Crystals that contain ruthenium: maximum atomic spin moment and mean nearest-neighbour distance

I used VASP 6.6.1 with PBEsol to calculate the maximum atomic spin moment and mean nearest-neighbour distance of 11 crystals that contain ruthenium, and the table lists the results.

| crystal | max. spin moment of an atom (μB) | mean nearest-neighbour distance (Å) |
|---|---|---|
| TaRu2W (Heusler) | 0.103 | 2.697 |
| NbV2RuO8 (Cmmm) | 0.265 | 1.912 |
| RuPbO3 (I4/mcm) | 0.894 | 2.094 |
| NbVRu2O8 (Pm) | 0.927 | 1.917 |
| Al2Ru5 (R-3m) | 1.067 | 2.565 |
| CoNi8Ru3 (Pmmm) | 1.126 | 2.494 |
| TaCo3Ru2 (P3m1) | 1.245 | 2.502 |
| SrRuO3 (Pnma) | 1.301 | 2.074 |
| CoNiRu (Pmm2) | 1.590 | 2.428 |
| Fe3RuSn4 (R3) | 1.668 | 2.603 |
| Fe7Ru (Im-3m) | 2.320 | 2.457 |

The maximum atomic spin moment does not follow the mean nearest-neighbour distance in any evident way here.